### Change in volume per atom and substitution energy of point defects in crystals that contain bismuth

Listed are 10 point defects in crystals that contain bismuth with their change in volume per atom and substitution energy, all computed at the PET-OMAD-S level in UPET.

```
crystal    crystal structure                      defect  change in volume (%)  substitution energy (eV)
Y2CoAgBi2                R3m  La-doped, cell of 24 atoms                 1.444                      -0.1
In3Bi3S8                R-3m  Zn-doped, cell of 28 atoms                 0.881                       0.0
Ga5BiAs4                Imm2  Se-doped, cell of 30 atoms                 0.775                      -0.2
AlGaBiAs                 R3m  Cd-doped, cell of 28 atoms                 0.697                       0.6
Ag3Bi             Cu3Au type  Pb-doped, cell of 32 atoms                -0.129                       0.1
RbBi2            cubic Laves  In-doped, cell of 24 atoms                -0.825                       0.2
RuBiO3                   R3c  Mg-doped, cell of 30 atoms                -1.445                      -2.6
BaMg2Bi2               P-3m1  As-doped, cell of 30 atoms                -1.810                      -0.6
GaBi             zinc blende   S-doped, cell of 32 atoms                -1.857                      -0.7
KBi2             cubic Laves  Ag-doped, cell of 24 atoms                -2.867                       0.5
```

The substitution energy and the change in volume per atom show no clear relation in this table.

Only neutral defects are considered, and atoms are exchanged with the pure elements in computing their energies.